**Table of longitudinal speed of sound and formation energy for crystals that contain sulfur**

The table lists the longitudinal speed of sound and formation energy of 7 crystals that contain sulfur, calculated with PBE in CP2K 2026.2. Mean atomic masses are obtained from the chemical formula, not from the calculations.

```
crystal  structure  longitudinal speed of sound (km/s)  mean atomic mass (u)  formation energy (eV/atom)
Ge3Se2S     I4/mmm                               4.620                  68.0                      -0.240
LiScS2        R-3m                               6.255                  29.0                      -1.830
KAsS2         R-3m                               5.180                  44.5                      -0.571
InS      rock salt                               3.770                  73.4                      -0.446
CdZnS2         R3m                               4.548                  60.5                      -0.742
CdS      rock salt                               4.543                  72.2                      -0.510
MnZnSO        P3m1                               5.416                  42.1                      -1.077
```

The highest longitudinal speed of sound belongs to LiScS2 (6.255 km/s). The lowest belongs to InS (3.770 km/s). As a tendency, the longitudinal speed of sound is lower for the crystals with a higher mean atomic mass. Ge3Se2S and CdZnS2 run against this tendency. The mean atomic mass is 68.0 u for Ge3Se2S and 60.5 u for CdZnS2, but the longitudinal speed of sound of Ge3Se2S, 4.620 km/s, is higher than that of CdZnS2, 4.548 km/s.